Let's start with the table. It holds the density, minimum direct gap and mean nearest-neighbour distance of 7 crystals of space group I4mm, all computed with AM05 in SIESTA 5.4.2.

```
crystal    density (g/cm³)  minimum direct gap (eV)  mean nearest-neighbour distance (Å)
HfSnPb2O6             9.52                    2.647                                2.156
TiSnPb2O6             8.58                    2.494                                2.091
Li2TlCuO2             6.87                    0.944                                2.049
HfWO5                 5.49                    1.383                                1.864
RbLi2CuO2             3.87                    3.027                                2.061
KLi2CuO2              3.10                    3.010                                2.011
NaLi2CuO2             3.07                    2.856                                1.942
```

In general, a larger mean nearest-neighbour distance comes with a higher density in this table, with some exceptions. KLi2CuO2 and HfWO5 go against the trend. KLi2CuO2 has the larger mean nearest-neighbour distance of the two (2.011 Å versus 1.864 Å), but its density of 3.10 g/cm³ is lower than the 5.49 g/cm³ we get for HfWO5. The density spans from 3.07 g/cm³ for NaLi2CuO2 up to 9.52 g/cm³ for HfSnPb2O6. A quick split helps here: the 4 crystals that contain copper come to 4.23 g/cm³ in mean density, the others to 7.86 g/cm³.